## Comparison of crystals that contain oxygen by minimum direct gap, effective hole mass and effective electron mass

Listed are 12 crystals that contain oxygen together with their minimum direct gap, effective hole mass and effective electron mass. The numbers come from calculations with AM05, run in SIESTA. Structures were relaxed with PBEsol first, and the properties were then calculated on those fixed structures with a different method.

| crystal | structure | minimum direct gap (eV) | hole mass (mₑ) | electron mass (mₑ) |
|---|---|---|---|---|
| Zn3CdSn2O8 | Pm | 0.74 | 1.218 | 0.16 |
| MgZn3O4 | P3m1 | 1.29 | 0.801 | 0.22 |
| Ge2PNO | Cc | 2.19 | 1.384 | 0.27 |
| HfGeO4 | Pmmn | 1.08 | 1.676 | 0.27 |
| TiSn2Pb3O9 | Pm | 1.79 | 0.840 | 0.42 |
| HfSi2SnO8 | Pm | 2.14 | 1.722 | 0.46 |
| Ba2CaTi3O9 | Cmmm | 1.93 | 1.110 | 0.54 |
| Li2TaNbO6 | R-3 | 2.93 | 1.792 | 0.59 |
| ScAuO2 | P6_3/mmc | 2.06 | 0.627 | 0.59 |
| CaHfAl2O6 | Imm2 | 4.12 | 1.148 | 1.11 |
| Ag3AsO3 | R3c | 2.21 | 1.151 | 1.16 |
| K3Mo2ClO7 | P6_3/mmc | 3.16 | 8.890 | 3.21 |

The minimum direct gap spans a range from 0.74 eV for Zn3CdSn2O8 up to 4.12 eV for CaHfAl2O6, which mark the smallest and largest values in the set. As a rough rule in this set, the larger the minimum direct gap, the larger the effective electron mass, with some pairs breaking the pattern. There are exceptions, Ge2PNO among them. Its minimum direct gap (2.19 eV) is larger than that of Ba2CaTi3O9 (1.93 eV), while its effective electron mass (0.27 mₑ) is smaller than that of Ba2CaTi3O9 (0.54 mₑ). Whether a crystal in this list can be made is a separate question that such calculations do not answer, and some exist only on paper.